# Computed maximum atomic spin moments of selected crystals that contain germanium

The following values of the maximum atomic spin moments refer to 14 crystals that contain germanium and were obtained from r2SCAN calculations performed with the unnamed plane-wave code. Unlike the other columns, the mean atomic mass is obtained from the formula alone and not from the calculations.

```
crystal,structure,mean atomic mass (u),max. spin moment of an atom (μB)
GeFe2O4,spinel,35,3.462
Mn2CdReGe2,Cccm,92,3.590
MnGe,P2_13,64,2.860
Al2Ni9Ge,P4/mmm,55,0.372
EuAlGe,P-6m2,84,6.858
Fe6Ge2B,P-62m,55,2.558
Mn4Si3Ge,R3,47,2.335
CeCu2SiGe,I4mm,74,0.831
VRuGe2,Heusler,74,2.200
Mn4SiGe3,R3,58,2.594
Ru2Ge3,I4/mmm,84,0.620
Fe7Ge4,P-6m2,62,2.806
Co5Si3Ge2,P4/mmm,52,0.928
FeSiGe,I4/mmm,52,1.179
```

With 6.858 μB, EuAlGe shows the largest maximum atomic spin moment of the set, while Al2Ni9Ge, with 0.372 μB, shows the smallest. Within this table, the mean atomic mass and the maximum atomic spin moment show no clear relation to each other.